### Electron affinity, minimum direct gap and ionisation energy for a set of films that contain silver

The table below lists the electron affinity, minimum direct gap and ionisation energy of 7 films that contain silver. I calculated all values with LDA in SIESTA 5.4.2.

| crystal | crystal structure | film | electron affinity (eV) | minimum direct gap (eV) | ionisation energy (eV) |
|---|---|---|---|---|---|
| Na2AgCl3(001) | – | 8 Å, Na at the surface | 2.3 | 3.692 | 4.51 |
| AgBr(110) | – | 14 Å, Ag at the surface | 4.7 | 0.679 | 5.26 |
| Na3Ag2Cl5(001) | – | 14 Å, Ag at the surface | 4.2 | 3.033 | 5.99 |
| Li3Ag2F5(001) | – | 10 Å, Ag at the surface | 4.8 | 0.227 | 4.96 |
| Rb2Ag5Br7(110) | – | 14 Å, Rb at the surface | 0.7 | 1.313 | 1.95 |
| Ag2O(111) | Pn-3m | 5.4 Å | 4.9 | 0.785 | 5.64 |
| AgCl(001) | – | 8 Å, Ag at the surface | 4.4 | 2.577 | 5.53 |

On the whole, minimum direct gap falls as electron affinity rises in this table, though not in every case. There are exceptions, such as Na3Ag2Cl5(001) and Rb2Ag5Br7(110): Na3Ag2Cl5(001) has the larger electron affinity (4.2 eV against 0.7 eV), yet its minimum direct gap is larger (3.033 eV against 1.313 eV).